### Density, density of states near the Fermi level and Fermi velocity across crystals that contain barium

For 7 crystals that contain barium, the table gives the density, density of states near the Fermi level and Fermi velocity as r2SCAN calculations in VASP yield them.

| crystal | density (g/cm³) | DOS within 0.2 eV of the Fermi level (states/eV per atom) | mean Fermi velocity (×10⁵ m/s) |
|---|---|---|---|
| Ba3Ni (Cmmm) | 4.0 | 0.77 | 3.055 |
| Ba3Co (Cmmm) | 4.1 | 0.94 | 2.769 |
| BaSi (Cmcm) | 4.3 | 0.25 | 3.223 |
| BaMg2Pb (P4/mmm) | 5.0 | 0.62 | 5.483 |
| BaCd (CsCl type) | 5.5 | 0.73 | 6.290 |
| BaPbNCl (Pmm2) | 6.0 | 0.25 | 3.637 |
| BaC2 (P6/mmm) | 7.2 | 0.25 | 8.316 |

BaC2 has the highest Fermi velocity in the table, 8.316 ×10⁵ m/s, and Ba3Co the lowest, 2.769 ×10⁵ m/s. As a rule, the crystals with the higher density also show the higher Fermi velocity. One exception involves Ba3Co and Ba3Ni. Although Ba3Co has the higher density, with 4.1 g/cm³ against 4.0 g/cm³, its Fermi velocity of 2.769 ×10⁵ m/s is lower than that of Ba3Ni, 3.055 ×10⁵ m/s.